## How lead-doped crystals compare in maximum atomic spin moment, maximum gap near the Fermi level and distance to the site's neighbours

None of the numbers below were measured. The maximum atomic spin moment, maximum gap near the Fermi level and distance to the site's neighbours of these 9 lead-doped crystals were calculated with HSE06 in the unnamed code.

| crystal | crystal structure | defect | max. spin moment of an atom (μB) | max. gap near the Fermi level (eV) | mean distance to neighbours (Å) |
|---|---|---|---|---|---|
| NbGaO4 | C2/m | Pb-doped, cell of 36 atoms | 0.210 | 2.339 | 2.26 |
| NiO | R-3m | Pb-doped, cell of 28 atoms | 1.712 | 2.876 | 2.36 |
| CaAl2O4 | P2_1/m | Pb-doped, cell of 28 atoms | 0.214 | 2.068 | 2.24 |
| Sc4C3 | I-43d | Pb-doped, cell of 28 atoms | 0.085 | 0.668 | 2.32 |
| Sc6TeO12 | R-3 | Pb-doped, cell of 38 atoms | 0.218 | 2.140 | 2.30 |
| Ga2Te5 | I4/m | Pb-doped, cell of 56 atoms | 0.120 | 0.646 | 2.99 |
| SrAl4O7 | C2/c | Pb-doped, cell of 48 atoms | 0.263 | 2.420 | 2.18 |
| SrCaSb | I4/mmm | Pb-doped, cell of 30 atoms | 0.032 | 0.476 | 3.41 |
| AgGaS2 | I-42d | Pb-doped, cell of 64 atoms | 0.144 | 0.691 | 2.64 |

The maximum atomic spin moment generally follows the maximum gap near the Fermi level. Crystals with a larger maximum gap near the Fermi level mostly show a larger maximum atomic spin moment, even if not all of them do. Pb-doped NbGaO4 and Pb-doped CaAl2O4 go against this trend. Pb-doped NbGaO4 has the larger maximum gap near the Fermi level (2.339 eV against 2.068 eV), yet its maximum atomic spin moment is smaller, at 0.210 μB against 0.214 μB. No crystal in the table exceeds the maximum atomic spin moment of Pb-doped NiO, at 1.712 μB, and none falls below that of Pb-doped SrCaSb, at 0.032 μB.